Below are 10 crystals of space group R3m with their density and volume per atom, as calculated using SevenNet 0.13.0 with SevenNet-l3i5. Mean atomic masses were derived from the formulas, not obtained from the calculations.

```
crystal	mean atomic mass (u)	density (g/cm³)	volume per atom (Å³)
WMoC	97.27	12.6	12.770
In2NiCu2Ag3	92.38	9.2	16.607
TiSnPb2O6	67.70	8.3	13.529
Al2Cd4CuIr	94.92	8.0	19.654
Cu2PBr	59.49	4.9	20.347
Cd7SeS6	75.59	4.7	26.711
Al2Ga3SbAs4	68.46	4.6	24.849
FeAsO3	35.75	4.4	13.496
B2AsP	31.88	4.1	12.860
Si6SnC	37.40	3.2	19.204
```

By and large, density increases along with mean atomic mass across these crystals. One exception: Cd7SeS6 has the higher mean atomic mass (75.59 u against 67.70 u for TiSnPb2O6), yet its density (4.7 g/cm³) is lower than that of TiSnPb2O6 (8.3 g/cm³). Compared with TiSnPb2O6, Cd7SeS6 has heavier atoms, yet it is less dense. The larger volume per atom, 26.711 Å³ against 13.529 Å³, accounts for this. For the 3 entries that contain arsenic, the mean density comes to 4.4 g/cm³. For the rest it is 7.3 g/cm³. At the top of the density range sits WMoC with 12.6 g/cm³. At the bottom is Si6SnC with 3.2 g/cm³.